I ran PW91 calculations in SIESTA 5.4.2 for 15 crystals of space group P4/mmm, and the table gives their formation energy, mean nearest-neighbour distance and density.

\begin{tabular}{lrrr}
\hline
crystal & formation energy (eV/atom) & mean nearest-neighbour distance (Å) & density (g/cm³) \\
\hline
SrZr2PbO6 & -3.003 & 2.26 & 6.52 \\
BaZrAl2O6 & -3.109 & 2.02 & 5.83 \\
NiCu9Pt2 & -0.078 & 2.57 & 11.35 \\
ScInN2 & -0.965 & 2.31 & 6.27 \\
TiAl2Cu & -0.397 & 2.74 & 4.64 \\
SrHf2PbO6 & -3.073 & 2.24 & 8.69 \\
SrTi2PbO6 & -2.893 & 2.13 & 6.53 \\
BaAl2PbO6 & -2.246 & 2.08 & 6.98 \\
CdHg3Te3Se & -0.205 & 3.02 & 8.84 \\
MnFeRh2 & -0.173 & 2.61 & 9.52 \\
LiScNb2O6 & -2.588 & 2.14 & 4.41 \\
Ti2CN & -1.529 & 2.15 & 5.10 \\
HgSnS2 & -0.510 & 2.83 & 7.01 \\
AgAu & -0.062 & 2.92 & 14.08 \\
MgZrAl2O6 & -2.896 & 1.97 & 4.51 \\
\hline
\end{tabular}

- The mean nearest-neighbour distance and the formation energy tend to move together in this set: crystals with a larger mean nearest-neighbour distance usually have a higher formation energy.
- Against this trend, SrZr2PbO6 has a formation energy of −3.003 eV/atom, which is lower than the −2.246 eV/atom of BaAl2PbO6, although its mean nearest-neighbour distance of 2.26 Å is larger than the 2.08 Å of BaAl2PbO6.
- I found a further exception in SrHf2PbO6 and SrTi2PbO6. The mean nearest-neighbour distance of SrHf2PbO6 is larger (2.24 Å versus 2.13 Å for SrTi2PbO6), but its formation energy is lower than that of SrTi2PbO6 (−3.073 eV/atom versus −2.893 eV/atom).
- Along SrTi2PbO6 −2.893 eV/atom, SrZr2PbO6 −3.003 eV/atom, SrHf2PbO6 −3.073 eV/atom, where one element moves down its group, the formation energy falls step by step.
- Of the crystals in the table, AgAu has the highest formation energy, at −0.062 eV/atom, and BaZrAl2O6 has the lowest formation energy, at −3.109 eV/atom.